## Numerical results for crystals of space group I4/mcm that contain oxygen: lattice parameter c, density and volume per atom

For 9 crystals of space group I4/mcm that contain oxygen, the lattice parameter c, density and volume per atom were calculated with SevenNet-0+D3(BJ), using SevenNet 0.13.0, and are listed below. The calculations do not determine the mean atomic mass, which the formula gives.

```
crystal,c (Å),density (g/cm³),volume per atom (Å³),mean atomic mass (u)
YAlO3,7.4612,5.375,10.1,32.8
LaAlO3,7.6155,6.528,10.9,42.8
SrZrO3,8.4181,5.336,14.1,45.4
LaLuO3,8.4087,8.381,14.3,72.4
AlBiO3,7.6200,8.801,10.7,56.8
SrSnO3,8.3092,6.261,13.5,50.9
AlInO3,7.1640,6.170,10.2,38.0
ScAlO3,7.1995,4.178,9.5,24.0
SrTiO3,7.8599,5.079,12.0,36.7
```

In most cases, a larger lattice parameter c goes with a larger volume per atom. YAlO3 and AlInO3 depart from this tendency. The lattice parameter c of YAlO3 is larger (7.4612 Å against 7.1640 Å), but its volume per atom is smaller (10.1 Å³ against 10.2 Å³). SrZrO3 shows the largest lattice parameter c in the table, 8.4181 Å. The smallest lattice parameter c, 7.1640 Å, belongs to AlInO3.